Results for films with (11-20) faces: work function and density of states near the Fermi level

So far I have finished 14 films with (11-20) faces. The table shows their work function and density of states near the Fermi level, all calculated with LDA in VASP. For the structures I used geometries previously relaxed with r2SCAN.

| crystal | crystal structure | film | work function (eV) | DOS within 0.2 eV of the Fermi level (states/eV per atom) |
|---|---|---|---|---|
| MoB2(11-20) | P6/mmm | 4.5 Å | 5.481 | 0.59 |
| IrRu(11-20) | R-3m | 8.1 Å | 4.943 | 1.41 |
| Al3NiPt(11-20) | P3m1 | 8.2 Å | 4.925 | 0.34 |
| CdSnAs2(11-20) | R-3m | 6.0 Å | 4.741 | 0.81 |
| CuAuSnBi(11-20) | P3m1 | 6.5 Å | 4.706 | 0.51 |
| TaN(11-20) | WC type | 8.8 Å | 4.671 | 0.52 |
| MoN(11-20) | WC type | 7.1 Å | 4.658 | 0.69 |
| CuAuSn2(11-20) | P312 | 3.7 Å | 4.620 | 0.45 |
| TiMoC2(11-20) | R-3m | 9.1 Å | 4.350 | 0.46 |
| ThPd2H2(11-20) | P6/mmm | 9.2 Å | 4.223 | 0.48 |
| NbAlN2(11-20) | R-3m | 5.8 Å | 4.067 | 0.42 |
| ThAg2(11-20) | P6/mmm | 12.0 Å | 4.048 | 1.02 |
| CaSiGe(11-20) | R3m | 7.8 Å | 3.404 | 0.42 |
| Y2C(11-20) | R-3m | 8.9 Å | 2.944 | 1.06 |

Knowing the density of states near the Fermi level of a crystal here tells me little about its work function. I find the largest work function for MoB2(11-20), at 5.481 eV, and the smallest work function for Y2C(11-20), at 2.944 eV.